**Calculated substitution energy and gap between filled and empty levels of arsenic-doped crystals**

Using ABINIT 10.8.3, the substitution energy and gap between filled and empty levels of 8 arsenic-doped crystals were calculated with PBEsol. The results are set out in the table below.

```
crystal,crystal structure,defect,substitution energy (eV),gap between filled and empty levels (eV)
Ga2TeSO,Imm2,"As-doped, cell of 30 atoms",1.312,0.3
AlGa3P4,P-42m,"As-doped, +2.4% biaxial strain in the (001) plane, cell of 32 atoms",0.193,1.2
HfSO,P2_13,"As-doped, cell of 24 atoms",3.320,0.0
Si8Ge3C5,P-4,"As-doped, cell of 32 atoms",-0.213,0.0
Al4GaP5,R3m,"As-doped, cell of 30 atoms",0.303,1.4
Si3Sn,P-4m2,"As-doped, cell of 32 atoms",0.126,0.0
Ge2SnTe2Se,P3m1,"As-doped, cell of 24 atoms",0.820,0.0
Ga2SbP,P-4m2,"As-doped, cell of 32 atoms",0.029,0.1
```

Dividing the table into the 3 crystals that contain phosphorus and those that do not gives mean gap between filled and empty levels values of 0.9 eV and 0.1 eV respectively. There is no obvious connection here between substitution energy and gap between filled and empty levels.

The defects are neutral, and their energies refer to atoms exchanged with the pure elements.